**Computed formation energy, density and mean nearest-neighbour distance for crystals of space group Cm**

The table lists the formation energy, density and mean nearest-neighbour distance of 11 crystals of space group Cm, calculated with PBE in GPAW.

```
crystal      formation energy (eV/atom)  density (g/cm³)  mean nearest-neighbour distance (Å)
Ge13Sn3                            0.03              5.2                                 2.53
Nb2AsP                            -0.87              7.2                                 2.56
AlGa4SbAs4                        -0.32              4.8                                 2.51
Si2Ge5Sn                           0.04              4.6                                 2.45
Sn2Sb2Se5                         -0.30              5.5                                 2.76
Ta2Nb4AsP5                        -0.96              8.2                                 2.55
MgZnO2                            -2.02              4.1                                 1.99
SiGe4Sn3C2                         0.46              5.5                                 2.25
Pb2SeS                            -0.50              7.4                                 2.88
GaCd2CuTe4                        -0.34              5.6                                 2.68
Ga2In2Sb3As                       -0.16              5.4                                 2.65
```

Mean nearest-neighbour distance and density broadly go together in this set, with a larger mean nearest-neighbour distance usually matched by a higher density. Sn2Sb2Se5 and Ta2Nb4AsP5 run against this tendency. The mean nearest-neighbour distance of Sn2Sb2Se5 is larger (2.76 Å against 2.55 Å), yet its density is lower (5.5 g/cm³ against 8.2 g/cm³). The comparison of Ge13Sn3 with SiGe4Sn3C2 yields a further exception. Of the two, Ge13Sn3 has the larger mean nearest-neighbour distance, 2.53 Å as opposed to 2.25 Å. Its density, however, is lower: 5.2 g/cm³ for Ge13Sn3 against 5.5 g/cm³ for SiGe4Sn3C2. Ge13Sn3 and Nb2AsP have nearly the same mean nearest-neighbour distance (2.53 Å and 2.56 Å) but clearly different values of density (5.2 g/cm³ and 7.2 g/cm³). The highest density in the table belongs to Ta2Nb4AsP5 (8.2 g/cm³). The lowest belongs to MgZnO2 (4.1 g/cm³).

Not all of the crystals considered here are necessarily obtainable, as calculations of this kind cannot show this. Some exist only as computed structures.